Calculated formation energy and density of crystals that contain lead

The calculations used r2SCAN+D3(BJ) as implemented in VASP. They were carried out for 10 crystals that contain lead. The table gives the resulting formation energy and density.

```
crystal      structure  formation energy (eV/atom)  density (g/cm³)
PtPb2             P31m                       -0.20            13.32
SnPb            P4/mmm                        0.15             8.95
PbSb            P4/mmm                        0.08             8.90
Mg3PbSe2S2        Cmmm                       -1.29             4.95
La3Pb       Cu3Au type                       -0.49             8.10
SnPbO2            P4mm                       -1.44             8.15
CsPbBr2Cl       P4/mmm                       -1.69             4.51
SrPbCl4         P4/nmm                       -2.00             4.46
Si2PbC3           P3m1                        0.47             6.49
SrPbBr4         P4/nmm                       -1.76             5.32
```

Where the formation energy is higher, the density is mostly higher too. Si2PbC3 and PtPb2 go against this tendency. Si2PbC3 has the higher formation energy, 0.47 eV/atom against -0.20 eV/atom. Yet its density is lower, 6.49 g/cm³ against 13.32 g/cm³. Si2PbC3 has the highest formation energy of the table, 0.47 eV/atom. SrPbCl4 has the lowest, -2.00 eV/atom.